**Results for crystals of space group Pmm2 that contain antimony: transverse speed of sound, band gap and Young's modulus**

For 10 crystals of space group Pmm2 that contain antimony we compute the transverse speed of sound, band gap and Young's modulus with PBEsol in VASP. The table gives the values.

\begin{tabular}{lrrr}
\hline
crystal & transverse speed of sound (km/s) & band gap (eV) & Young's modulus (GPa) \\
\hline
B4SbAsP2 & 5.2 & 0.56 & 292.4 \\
Al4SbAsP2 & 3.4 & 0.43 & 99.1 \\
Al3InSb2As2 & 2.6 & 0.37 & 77.2 \\
Al4BiSb3 & 2.4 & 0.90 & 69.7 \\
GaInSbP & 2.4 & 0.00 & 76.8 \\
Al2In2Sb3P & 2.3 & 0.34 & 68.3 \\
Al3GaBiSb3 & 2.3 & 0.39 & 70.6 \\
AlGa3BiSb3 & 2.1 & 0.00 & 66.7 \\
Ga4BiSb3 & 2.1 & 0.00 & 65.7 \\
In4BiSbP2 & 1.9 & 0.00 & 55.4 \\
\hline
\end{tabular}

Sorting by transverse speed of sound, we find that the band gap mostly rises along with it. A case that does not fit is the comparison of Al4SbAsP2 (transverse speed of sound 3.4 km/s, band gap 0.43 eV) with Al4BiSb3 (transverse speed of sound 2.4 km/s, band gap 0.90 eV), where the higher transverse speed of sound is accompanied by a smaller band gap. GaInSbP and Al2In2Sb3P contradict the tendency too. The transverse speed of sound is 2.4 km/s for GaInSbP and 2.3 km/s for Al2In2Sb3P, so GaInSbP has the higher transverse speed of sound, yet the band gap of GaInSbP, at 0.00 eV, is smaller than the value of 0.34 eV for Al2In2Sb3P. The mean band gap is 0.10 eV among the 4 crystals that contain gallium and 0.43 eV among the others.